## Density, volume per atom and formation energy across crystals that contain antimony

Ran 9 crystals that contain antimony in VASP 6.6.1 with PBEsol. The table lists the resulting density, volume per atom and formation energy. The mean atomic mass column comes from the formula, not from the calculations. These calculations do not show whether all of these crystals can be made. Some exist only on paper.

| crystal | structure | density (g/cm³) | mean atomic mass (u) | volume per atom (Å³) | formation energy (eV/atom) |
|---|---|---|---|---|---|
| KAg2SbTe4 | I-42m | 5.24 | 111 | 35.115 | −0.15 |
| MnSbSe2I | C2/m | 5.94 | 92 | 25.795 | −0.37 |
| Ga3In3Sb2P4 | Cm | 5.02 | 77 | 25.383 | −0.18 |
| Al2GaIn5Sb2P6 | Fmm2 | 4.62 | 70 | 25.340 | −0.22 |
| Ga4InSbP4 | R3m | 4.66 | 64 | 22.767 | −0.25 |
| MnCdSb2 | P4/nmm | 7.59 | 103 | 22.483 | 0.19 |
| AgSbS2 | I4_1/amd | 6.02 | 73 | 20.254 | −0.18 |
| GaB6Sb2As5 | R3m | 5.57 | 54 | 16.035 | 0.16 |
| B3Sb2P | I-4m2 | 5.44 | 51 | 15.613 | 0.22 |

Trend: larger volume per atom, higher mean atomic mass. It holds for most rows, not all. Compare Ga3In3Sb2P4 and MnCdSb2. Ga3In3Sb2P4 has the larger volume per atom, 25.383 Å³ against 22.483 Å³. But its mean atomic mass is lower, 77 u against 103 u. Close in volume per atom, not in mean atomic mass. Ga4InSbP4: 22.767 Å³ and 64 u. MnCdSb2: 22.483 Å³ and 103 u.